## Calculated formation energy and Fermi velocity of crystals of three elements

The table below lists the formation energy and Fermi velocity of 8 crystals of three elements, as calculated with PBE in VASP 6.6.1. The column for mean atomic mass follows from the formula of each crystal and does not depend on the calculations.

```
crystal  structure  formation energy (eV/atom)  mean atomic mass (u)  mean Fermi velocity (×10⁵ m/s)
NiAg2Hg       C2/m                        0.16                 118.8                           6.488
GaAuTe2       P3m1                       -0.17                 130.5                           3.362
TaAl2Ni      I-4m2                       -0.22                  73.4                           3.232
GaCuTe2       R-3m                       -0.09                  97.1                           6.944
CrMoC2       P-3m1                        0.02                  43.0                           2.936
InCuAg         R3m                        0.13                  95.4                          10.807
Nb2PC         P3m1                       -0.13                  57.2                           3.681
CrCoB2        Amm2                       -0.38                  33.1                           2.102
```

Of all the entries, NiAg2Hg shows the highest formation energy (0.16 eV/atom) and CrCoB2 the lowest (-0.38 eV/atom). A higher formation energy is usually accompanied by a higher Fermi velocity in this table. An exception is CrMoC2 compared with GaAuTe2. Its formation energy is higher: 0.02 eV/atom versus -0.17 eV/atom. Its Fermi velocity is lower: 2.936 ×10⁵ m/s versus 3.362 ×10⁵ m/s.